## Table of density of states near the Fermi level and mean nearest-neighbour distance for crystals of space group P6_3/mmc that contain nitrogen

The table lists density of states near the Fermi level and mean nearest-neighbour distance for 11 crystals of space group P6_3/mmc that contain nitrogen, calculated with r2SCAN+SOC in the unnamed plane-wave code.

| crystal | DOS within 0.2 eV of the Fermi level (states/eV per atom) | mean nearest-neighbour distance (Å) |
|---|---|---|
| TiMoN2 | 0.593 | 2.15 |
| Ti2AlN | 0.447 | 2.26 |
| Ti2GaN | 0.400 | 2.25 |
| MoN | 0.360 | 2.16 |
| Ti2SiN | 0.333 | 2.23 |
| NbMoN2 | 0.275 | 2.20 |
| TaMoN2 | 0.249 | 2.19 |
| CdWN2 | 0.096 | 2.20 |
| YTaN2 | 0.025 | 2.27 |
| ScTaN2 | 0.018 | 2.20 |
| LuTaN2 | 0.013 | 2.25 |

Here mean nearest-neighbour distance says little about density of states near the Fermi level. Of all entries, YTaN2 has the largest mean nearest-neighbour distance, 2.27 Å, and TiMoN2 the smallest mean nearest-neighbour distance, 2.15 Å.